We ran rVV10 calculations in the unnamed code for 8 sheets that contain silicon. The table gives the resulting layer spacing, minimum direct gap and ionisation energy for each of them.

| crystal | form | layer spacing (Å) | minimum direct gap (eV) | ionisation energy (eV) |
|---|---|---|---|---|
| SiSbTe3 | 4 layers | 7.088 | 0.521 | 4.87 |
| In2SiS3 | 3 layers | 5.901 | 1.843 | 4.94 |
| SiTe2 | 2 layers | 6.810 | 1.018 | 5.11 |
| SiBiTe3 | 2 layers | 7.206 | 1.076 | 5.21 |
| SiP | 3 layers | 6.811 | 1.245 | 5.32 |
| ScSiSe3 | 2 layers | 6.665 | 1.363 | 6.24 |
| SiS2 | parallel, S over a deeper S | 5.856 | 1.893 | 6.62 |
| Al2Si4O11 | 2 layers | 9.335 | 4.011 | 7.07 |

Al2Si4O11 stands out with the largest minimum direct gap in the table (4.011 eV), and SiSbTe3 has the smallest minimum direct gap (0.521 eV). Crystals with a higher ionisation energy mostly have a larger minimum direct gap as well, though the trend is not strict. Compare SiBiTe3 with In2SiS3: the ionisation energy is higher for SiBiTe3 (5.21 eV against 4.94 eV), while the minimum direct gap is smaller (1.076 eV against 1.843 eV). For the 3 entries that contain tellurium, the mean minimum direct gap comes to 0.872 eV, while the remaining crystals average 2.071 eV.